## Debye temperature, volume per atom and bulk modulus of crystals of space group Imm2

The table below lists 10 crystals of space group Imm2 with their Debye temperature, volume per atom and bulk modulus, all calculated with EAM in LAMMPS.

```
crystal,elastic Debye temperature (K),volume per atom (Å³),bulk modulus (GPa)
CoNiPt,291,12.0,204.8
CoNi2Cu4,402,11.4,137.8
CoCu3Pt3,248,12.9,172.8
TiAg3,250,17.4,109.7
Co2NiCu,410,11.3,165.4
Co3Pd,352,12.2,177.9
Ni3Pd,349,12.1,145.0
Ni3Au,276,12.5,139.6
FeCoNi,375,11.2,155.2
TiTaMo2,369,16.6,191.2
```

I could not find a consistent link between the bulk modulus and the Debye temperature in these data.